Overview of phonon-limited resistivity at 300 K, mean nearest-neighbour distance, electron mean free path at 300 K and electron–phonon coupling constant in crystals of two elements

We ran r2SCAN calculations in the unnamed code for 13 crystals of two elements, and the table shows the resulting phonon-limited resistivity at 300 K, mean nearest-neighbour distance, electron mean free path at 300 K and electron–phonon coupling constant.

| crystal | resistivity from phonons at 300 K (μΩ cm) | mean nearest-neighbour distance (Å) | electron mean free path at 300 K (nm) | electron–phonon coupling λ |
|---|---|---|---|---|
| Ta3C2 (R-3m) | 14.16 | 2.19 | 9.51 | 0.4 |
| Hf2C (R-3m) | 35.85 | 2.27 | 4.18 | 0.7 |
| V3Ru (Cmcm) | 10.62 | 2.54 | 11.51 | 0.2 |
| Lu4O (Pm-3m) | 71.92 | 2.59 | 1.58 | 0.9 |
| Nb4Al3 (P6/mmm) | 49.90 | 2.63 | 2.39 | 0.8 |
| NbRe2 (I4/mmm) | 14.83 | 2.74 | 4.71 | 0.8 |
| PtSn (NiAs type) | 7.59 | 2.74 | 14.39 | 0.4 |
| Al7Ag (Cmmm) | 5.75 | 2.80 | 15.11 | 0.4 |
| AgAu (P3m1) | 2.96 | 2.88 | 32.02 | 0.2 |
| ScAl (CsCl type) | 14.81 | 2.92 | 13.56 | 0.2 |
| InAg5 (R32) | 4.91 | 2.92 | 26.03 | 0.2 |
| LuAl3 (Cu3Au type) | 6.92 | 2.94 | 20.47 | 0.2 |
| CaMg3 (Fm-3m) | 12.27 | 3.23 | 13.03 | 0.3 |

At the upper end of the mean nearest-neighbour distance range is CaMg3, with 3.23 Å. At the lower end is Ta3C2, with 2.19 Å. On the whole, electron mean free path at 300 K and mean nearest-neighbour distance rise together here: a longer electron mean free path at 300 K usually comes with a larger mean nearest-neighbour distance. The trend does not hold for AgAu and CaMg3. AgAu has a longer electron mean free path at 300 K than CaMg3 (32.02 nm and 13.03 nm). Its mean nearest-neighbour distance of 2.88 Å is still smaller than the 3.23 Å of CaMg3. A further case is Ta3C2 compared with Lu4O. Here Ta3C2 has the longer electron mean free path at 300 K, 9.51 nm against 1.58 nm, and still its mean nearest-neighbour distance (2.19 Å) is smaller than that of Lu4O (2.59 Å).